Calculated density of states near the Fermi level, formation energy, density and volume per atom of crystals that contain sulfur

This entry records calculated density of states near the Fermi level, formation energy, density and volume per atom for 7 crystals that contain sulfur. All values were obtained with PBEsol as implemented in GPAW 26.7.0.

| crystal | structure | DOS within 0.2 eV of the Fermi level (states/eV per atom) | formation energy (eV/atom) | density (g/cm³) | volume per atom (Å³) |
|---|---|---|---|---|---|
| CuPtS2 | P-3m1 | 0.488 | -0.138 | 8.65 | 15.50 |
| HfPtS4 | P-4m2 | 0.505 | -0.562 | 7.68 | 18.08 |
| AuBiS2 | P3m1 | 0.253 | 0.027 | 7.41 | 26.33 |
| HgSnS2 | R-3m | 0.326 | -0.292 | 7.30 | 21.80 |
| ZrMoS4 | Cmmm | 0.730 | -0.939 | 4.31 | 20.24 |
| Ti2S2O | P-6m2 | 0.925 | -1.913 | 3.86 | 15.13 |
| CaTi2S4 | P2/m | 0.613 | -1.671 | 3.26 | 19.19 |

There is a general tendency for the formation energy to be lower in crystals whose density of states near the Fermi level is higher. CuPtS2 and HgSnS2 run against this tendency. CuPtS2 has the higher density of states near the Fermi level of the two (0.488 states/eV per atom against 0.326 states/eV per atom), yet its formation energy is higher (-0.138 eV/atom against -0.292 eV/atom). Of the crystals in the table, Ti2S2O has the highest density of states near the Fermi level (0.925 states/eV per atom) and AuBiS2 the lowest (0.253 states/eV per atom).